**Table of work function, density of states near the Fermi level and mean nearest-neighbour distance for films with (100) faces**

This table gives calculated values of the work function, density of states near the Fermi level and mean nearest-neighbour distance for 10 films with (100) faces. The calculations were carried out with PBEsol in GPAW 26.7.0.

\begin{tabular}{lrrrrr}
\hline
crystal & crystal structure & film & work function (eV) & DOS within 0.2 eV of the Fermi level (states/eV per atom) & mean nearest-neighbour distance (Å) \\
\hline
Ge2SnPb(100) & Pmn2\_1 & 6.6 Å & 4.69 & 0.4 & 2.7103 \\
W2MoSi5As(100) & – & 12 Å, As at the surface & 4.55 & 0.4 & 2.5188 \\
LaSbTe(100) & P4/nmm & 10.9 Å & 4.34 & 0.4 & 3.1033 \\
TiPtSi2(100) & Pmn2\_1 & 8.0 Å & 4.46 & 0.5 & 2.4990 \\
BaPtSi3(100) & I4mm & 6.6 Å & 3.71 & 0.5 & 2.6093 \\
NbSiAs(100) & P4/nmm & 6.9 Å & 4.53 & 0.6 & 2.5581 \\
Ta5Ga9Cd6(100) & – & 10 Å, Cd at the surface & 4.46 & 0.6 & 2.7305 \\
WMoSi2As2(100) & – & 8 Å, As at the surface & 4.79 & 0.7 & 2.6133 \\
Ti2Al3Ga3(100) & – & 8 Å, Al at the surface & 4.44 & 0.7 & 2.6718 \\
TiNiSiGe(100) & Pmn2\_1 & 5.8 Å & 4.50 & 0.8 & 2.4240 \\
\hline
\end{tabular}

The work function does not follow the mean nearest-neighbour distance in any evident way here. The largest work function in the table belongs to WMoSi2As2(100) (4.79 eV), while BaPtSi3(100) has the smallest (3.71 eV).